### Lattice parameter c, lattice parameter b and Poisson's ratio across crystals of space group I2_12_12_1 that contain phosphorus, computed values

The values in the table are computed ones: the lattice parameter c, lattice parameter b and Poisson's ratio of 6 crystals of space group I2_12_12_1 that contain phosphorus, from PET-OMAD-S runs in UPET. These results do not establish that all of the crystals can be made. Some of them have so far existed only on paper.

| crystal | c (Å) | b (Å) | Poisson's ratio |
|---|---|---|---|
| ZnPbAsP | 11.836 | 5.8198 | 0.33 |
| MgSiAsP | 10.368 | 5.8724 | 0.33 |
| MgGeAsP | 10.841 | 5.9081 | 0.30 |
| CdSiAsP | 10.730 | 5.8090 | 0.30 |
| AlGaAsP | 11.116 | 5.5647 | 0.27 |
| ZnSiAsP | 10.694 | 5.4909 | 0.25 |

A higher Poisson's ratio is usually found in the crystals with a larger lattice parameter b, although not in every case. An example that breaks the trend is MgGeAsP, which has a larger lattice parameter b than ZnPbAsP (5.9081 Å and 5.8198 Å) but a Poisson's ratio that is lower (0.30 and 0.33).